We consider 8 crystals that contain silicon. Their density and volume per atom were calculated at the PBE level with VASP 6.6.1 and are listed in the table. Only the mean atomic mass is not a computed quantity here, as it is determined by the formula.

\begin{tabular}{lrrrr}
\hline
crystal & structure & density (g/cm³) & mean atomic mass (u) & volume per atom (Å³) \\
\hline
Si2Te4S & P6/mmm & 5.2 & 86 & 27.16 \\
FeSi & P6/mmm & 5.4 & 42 & 13.01 \\
LuBeSi4 & P4/mmm & 5.0 & 49 & 16.43 \\
Si4BN3 & P-43m & 3.3 & 21 & 10.40 \\
SiB2 & CdI2 type & 3.2 & 17 & 8.49 \\
VSi2 & I4/mmm & 4.6 & 36 & 12.84 \\
Si4N & I-43m & 2.8 & 25 & 15.18 \\
RuSiGe3 & P4/mmm & 6.3 & 69 & 18.16 \\
\hline
\end{tabular}

Of all entries, Si2Te4S shows the largest volume per atom and SiB2 the smallest, at 27.16 Å³ and 8.49 Å³ respectively. In general, the volume per atom is larger where the mean atomic mass is higher, with some exceptions. Compared with Si4N, FeSi has a higher mean atomic mass (42 u versus 25 u) but a volume per atom that is smaller (13.01 Å³ versus 15.18 Å³), contrary to the general tendency.